I ran SevenNet-0 calculations in SevenNet for 7 crystals of space group Cm, and the table gives the density and mean nearest-neighbour distance that came out of them. The column for mean atomic mass needs no calculation. It follows from the formula of each crystal.

| crystal | density (g/cm³) | mean nearest-neighbour distance (Å) | mean atomic mass (u) |
|---|---|---|---|
| Ga3InSb2AsP | 5.11 | 2.516 | 84 |
| Mg2Al3InO8 | 4.11 | 1.926 | 27 |
| MgZn6CdO8 | 5.28 | 2.012 | 41 |
| GaAlP2 | 3.15 | 2.380 | 40 |
| TaAg2Pt2 | 15.77 | 2.747 | 157 |
| Ti6TaVC4 | 5.97 | 2.089 | 47 |
| ZrHfTi2Si8 | 5.23 | 2.545 | 49 |

The mean nearest-neighbour distance ranges from 1.926 Å for Mg2Al3InO8 to 2.747 Å for TaAg2Pt2. Crystals with a larger mean nearest-neighbour distance mostly have a higher mean atomic mass as well. Compare GaAlP2 with MgZn6CdO8. Although GaAlP2 has the larger mean nearest-neighbour distance, 2.380 Å against 2.012 Å, its mean atomic mass of 40 u is lower than that of MgZn6CdO8, 41 u.